The table lists the mean nearest-neighbour distance and density of 10 crystals that contain palladium, calculated with PBEsol in the unnamed plane-wave code.

| crystal | structure | mean nearest-neighbour distance (Å) | density (g/cm³) |
|---|---|---|---|
| Na4PdPt | R-3m | 2.907 | 4.23 |
| In7Au4Pd | P-43m | 2.790 | 10.47 |
| Au2Pd | I4/mmm | 2.788 | 17.17 |
| NiAgPd4Sn2 | Pmmm | 2.762 | 11.11 |
| ThPd2Si2 | I4/mmm | 2.569 | 9.54 |
| MnFe2Ni6Pd3 | Pmm2 | 2.543 | 9.75 |
| PdSi | Pmmn | 2.493 | 8.03 |
| CuPdSi4 | R-3m | 2.420 | 5.13 |
| PdIr3Si3Ge | Pm | 2.414 | 12.00 |
| BaPdO3 | P6_3/mmc | 2.170 | 6.70 |

- The mean nearest-neighbour distance is largest for Na4PdPt and smallest for BaPdO3, at 2.907 Å and 2.170 Å.
- No clear link between mean nearest-neighbour distance and density appears in these data.
- Similar mean nearest-neighbour distance does not mean similar density: CuPdSi4 and PdIr3Si3Ge have 2.420 Å and 2.414 Å, but 5.13 g/cm³ and 12.00 g/cm³.

The calculations do not settle whether these crystals can be made, and some of them have never existed outside paper.